# Table of densities of states near the Fermi level for crystals with the cubic Laves structure

Calculations with WC in FLEUR MaX-R8.1 gave the densities of states near the Fermi level of 16 crystals with the cubic Laves structure shown in the table. Before the property calculations, each structure was relaxed with PBEsol. The mean atomic mass is not a calculated result. It follows from the chemical formula.

| crystal | DOS within 0.2 eV of the Fermi level (states/eV per atom) | mean atomic mass (u) |
|---|---|---|
| ScAl2 | 0.62 | 33.0 |
| YAl2 | 0.64 | 47.6 |
| NaCu2 | 0.28 | 50.0 |
| LaAl2 | 0.64 | 64.3 |
| NbCo2 | 1.55 | 70.3 |
| NbZn2 | 0.35 | 74.6 |
| NaAg2 | 0.28 | 79.6 |
| TaV2 | 1.31 | 94.3 |
| HfFe2 | 0.86 | 96.7 |
| TaCo2 | 1.54 | 99.6 |
| Co2W | 1.65 | 100.6 |
| HfZn2 | 1.16 | 103.1 |
| TaZn2 | 0.38 | 103.9 |
| HfMo2 | 0.52 | 123.5 |
| ScIr2 | 0.65 | 143.1 |
| LaPt2 | 0.38 | 176.4 |

Mean atomic mass and density of states near the Fermi level show no clear relation in this table. Similar mean atomic mass does not imply similar density of states near the Fermi level: HfZn2 has 103.1 u and 1.16 states/eV per atom, TaZn2 has 103.9 u and 0.38 states/eV per atom.